### Crystals that contain titanium: mean nearest-neighbour distance, formation energy and density of states near the Fermi level

Calculations with r2SCAN in VASP 6.6.1 supply the mean nearest-neighbour distance, formation energy and density of states near the Fermi level of the 12 crystals that contain titanium shown below. The values of mean atomic mass are taken from the formula of each crystal and were not calculated.

```
crystal             mean nearest-neighbour distance (Å)  mean atomic mass (u)  formation energy (eV/atom)  DOS within 0.2 eV of the Fermi level (states/eV per atom)
TiTaPb2O6 (Fm-3m)                                  2.17                    74                       -2.45                                                      0.298
Sr2TiMoO6 (Fm-3m)                                  2.13                    42                       -3.07                                                      0.334
ZrTiSi2Ge2 (C2)                                    2.64                    57                       -0.45                                                      0.334
Hf2Ti3N5 (I4/mmm)                                  2.14                    57                       -1.97                                                      0.402
SrHfTi2O6 (P4/mmm)                                 2.06                    46                       -3.00                                                      0.453
Hf2TiMoN4 (P4mm)                                   2.12                    70                       -1.55                                                      0.469
Ti2TaNbSi4 (Pmm2)                                  2.59                    60                       -0.41                                                      0.484
Ti2GaB (P6_3/mmc)                                  2.36                    44                       -0.47                                                      0.571
Ti5Se4 (I4/m)                                      2.60                    62                       -1.18                                                      0.706
HfTi5C2N2 (C2)                                     2.11                    47                       -1.21                                                      0.729
TiPtRuW (P4mm)                                     2.58                   132                       -0.33                                                      0.731
Zr2TiN (P6_3/mmc)                                  2.48                    61                       -0.95                                                      0.747
```

- The mean nearest-neighbour distance ranges from 2.06 Å for SrHfTi2O6 to 2.64 Å for ZrTiSi2Ge2.
- The mean nearest-neighbour distance generally increases with the formation energy. Where the formation energy is higher, the mean nearest-neighbour distance is for the most part larger too.
- Compare HfTi5C2N2 and TiTaPb2O6: the formation energy is higher for HfTi5C2N2 (-1.21 eV/atom against -2.45 eV/atom), whereas the mean nearest-neighbour distance of HfTi5C2N2 is smaller (2.11 Å against 2.17 Å). This does not follow the tendency.

The present calculations say nothing about whether each of these crystals can be made, and a number of them remain hypothetical.